Maximum zone-centre phonon frequency without LO shift and lattice parameter c across crystals of space group P6/mmm

The table lists maximum zone-centre phonon frequency without LO shift and lattice parameter c for 9 crystals of space group P6/mmm, calculated at the CHGNet 0.3.0 level with the chgnet package. Mean atomic masses derive from the chemical formulas, not from the calculations.

\begin{tabular}{lrrr}
\hline
crystal & max. phonon at Γ, no LO shift (cm⁻¹) & mean atomic mass (u) & c (Å) \\
\hline
ScB2 & 568.8 & 22.19 & 3.565 \\
MnB2 & 706.3 & 25.52 & 2.887 \\
HfB2 & 768.0 & 66.70 & 3.500 \\
LaRu3Si2 & 334.3 & 83.05 & 3.623 \\
LaNi2 & 193.7 & 85.43 & 3.837 \\
LaGa2 & 82.8 & 92.79 & 4.228 \\
LaAu2 & 81.9 & 177.62 & 3.661 \\
Hf & 87.8 & 178.49 & 2.988 \\
LaHg2 & 78.0 & 180.03 & 3.610 \\
\hline
\end{tabular}

- Crystals with a higher mean atomic mass mostly have a lower maximum zone-centre phonon frequency without LO shift.
- Compared with ScB2, HfB2 has a higher mean atomic mass, 66.70 u against 22.19 u, but a higher maximum zone-centre phonon frequency without LO shift, 768.0 cm⁻¹ against 568.8 cm⁻¹.
- A mean maximum zone-centre phonon frequency without LO shift of 681.0 cm⁻¹ holds for the 3 crystals that contain boron, compared with 143.1 cm⁻¹ for the others.
- Among these crystals, HfB2 shows the highest maximum zone-centre phonon frequency without LO shift and LaHg2 the lowest, with 768.0 cm⁻¹ and 78.0 cm⁻¹.